The table below covers 9 crystals of four elements. Its columns give the mean nearest-neighbour distance, shear modulus and bulk modulus. None of these values was measured. They come from MACE-MPA-0 calculations in MACE.

| crystal | mean nearest-neighbour distance (Å) | shear modulus (GPa) | bulk modulus (GPa) |
|---|---|---|---|
| Li3TaTe2Se2 (Cc) | 2.54 | 6.51 | 13.34 |
| Al2GaIn3Sb6 (P31m) | 2.73 | 20.94 | 44.45 |
| SrNbSeO2 (P4/mmm) | 2.34 | 41.26 | 100.11 |
| Y3Al3Ni2Pd (P-6) | 2.72 | 36.81 | 78.79 |
| ZrTaCN (P3m1) | 2.24 | 152.35 | 281.75 |
| Si5GeSnC5 (P3m1) | 1.96 | 74.75 | 143.40 |
| TiV2WO8 (P2/m) | 1.96 | 72.90 | 176.93 |
| BaNbSbO6 (P312) | 2.10 | 35.63 | 78.80 |
| Ti12Zn2TlSn (P-6m2) | 2.89 | 23.15 | 112.05 |

Compare the mean nearest-neighbour distance with the shear modulus. On the whole, a larger mean nearest-neighbour distance comes with a lower shear modulus. Take SrNbSeO2 and BaNbSbO6. The mean nearest-neighbour distance of SrNbSeO2 is larger, 2.34 Å against 2.10 Å. But its shear modulus is higher, 41.26 GPa against 35.63 GPa.